# Band gaps of crystals that contain oxygen

For 9 crystals that contain oxygen, the band gaps were calculated with PBEsol using PySCF. The results are collected in the following table. Structural relaxation had been performed separately, with PBE, before the values reported here were computed. The mean atomic mass is obtained from the formula of each compound and is therefore not an outcome of the calculations.

| crystal | mean atomic mass (u) | band gap (eV) |
|---|---|---|
| AlCuO2 (P4mm) | 30.6 | 0.0 |
| MnCd3O4 (Pm-3m) | 57.0 | 0.0 |
| ZnCd3O4 (Pm-3m) | 58.3 | 0.0 |
| NbCrO4 (Cmmm) | 34.8 | 0.0 |
| LiInO2 (P-6m2) | 38.4 | 0.3 |
| TiGeO3 (P4mm) | 33.7 | 1.7 |
| HfSnO4 (Cmmm) | 60.2 | 2.0 |
| RbTaO3 (Amm2) | 62.9 | 2.3 |
| HfO2 (P4_2/nmc) | 70.2 | 4.7 |

In general, the mean atomic mass is higher where the band gap is larger. The trend does not hold for all pairs. The band gap of TiGeO3 is larger than that of ZnCd3O4 (1.7 eV against 0.0 eV), but its mean atomic mass is lower (33.7 u against 58.3 u).